For 13 crystals of space group R3m, the minimum optical phonon frequency, minimum direct gap and maximum zone-centre phonon frequency without LO shift have been calculated with r2SCAN, using VASP 6.6.1. The results are collected in the table below. Unlike the other columns, the mean atomic mass was not calculated but derived from the formula.

| crystal | min. optical phonon at Γ (cm⁻¹) | mean atomic mass (u) | minimum direct gap (eV) | max. phonon at Γ, no LO shift (cm⁻¹) |
|---|---|---|---|---|
| B2PN | 307 | 17 | 1.62 | 987.4 |
| AlBPN | 211 | 21 | 2.06 | 836.9 |
| ScInN2 | 110 | 47 | 1.67 | 595.0 |
| MgGaInO4 | 101 | 39 | 2.85 | 672.5 |
| Si3Sn | 83 | 51 | 0.65 | 473.6 |
| RbBrO3 | 79 | 43 | 4.27 | 792.9 |
| AlCuSeS | 63 | 50 | 0.53 | 532.9 |
| AlInSbP | 55 | 74 | 0.51 | 415.2 |
| Al4SbAs2P | 54 | 51 | 1.21 | 432.3 |
| AlInSbAs | 50 | 85 | 0.41 | 350.2 |
| GePbTeS | 48 | 110 | 1.01 | 201.3 |
| CdHgSeS | 25 | 106 | 0.17 | 256.4 |
| SnPb3Te4 | 25 | 156 | 0.35 | 79.0 |

Of the crystals in the table, RbBrO3 has the largest minimum direct gap, at 4.27 eV, and CdHgSeS the smallest, at 0.17 eV. Crystals with a higher mean atomic mass tend to have a smaller minimum direct gap, although the relation is not strict. One departure from the trend concerns RbBrO3 and B2PN. With a mean atomic mass of 43 u, RbBrO3 lies above B2PN at 17 u, but its minimum direct gap, 4.27 eV, is larger than that of B2PN, 1.62 eV. A similar departure is observed when GePbTeS is compared with AlInSbP. The mean atomic mass is higher for GePbTeS (110 u) than for AlInSbP (74 u), whereas the minimum direct gap of GePbTeS (1.01 eV) is larger than that of AlInSbP (0.51 eV).